**Data set of crystals of three elements with densities**

Listed below are the densities of 11 crystals of three elements, as calculated with PET-OMat-S in UPET. No calculation is needed for the mean atomic mass, which follows from the formula alone.

| crystal | structure | mean atomic mass (u) | density (g/cm³) |
|---|---|---|---|
| TiSiO4 | I-4 | 23.3 | 1.85 |
| Al4AsP3 | Pm-3m | 34.5 | 3.38 |
| Mg4TeO7 | F-43m | 28.1 | 3.43 |
| YSc6N7 | R-3m | 32.6 | 4.52 |
| LiGaTe2 | P-4m2 | 83.0 | 4.53 |
| CrFeAs4 | P2/m | 67.9 | 6.98 |
| Pb6SeS5 | C2/m | 123.5 | 7.44 |
| Co3PtSi4 | P4mm | 60.5 | 8.20 |
| Mn3Co3Sn2 | P-4m2 | 72.4 | 8.57 |
| Hf3Ti2Ge3 | P6_3/mcm | 106.1 | 9.92 |
| CaAg3Pt2 | P6/mmm | 125.6 | 10.47 |

The highest density in the table belongs to CaAg3Pt2, at 10.47 g/cm³, and the lowest to TiSiO4, at 1.85 g/cm³. Crystals with a higher mean atomic mass mostly have a higher density as well, though the rule does not hold for every pair. One exception is LiGaTe2: its mean atomic mass is higher than that of Co3PtSi4 (83.0 u against 60.5 u), yet its density is lower, at 4.53 g/cm³ against 8.20 g/cm³. Because density is mean atomic mass over volume per atom, LiGaTe2 can be less dense than Co3PtSi4 while having the heavier atoms. Each atom of LiGaTe2 occupies 30.39 Å³, whereas in Co3PtSi4 it occupies 12.25 Å³. Likewise, Pb6SeS5 has a higher mean atomic mass than Mn3Co3Sn2 (123.5 u and 72.4 u, respectively), while its density is lower than that of Mn3Co3Sn2 (7.44 g/cm³ against 8.57 g/cm³). More room per atom makes Pb6SeS5 less dense than Mn3Co3Sn2, despite its heavier atoms. The volume per atom is 27.57 Å³ for Pb6SeS5 and 14.03 Å³ for Mn3Co3Sn2.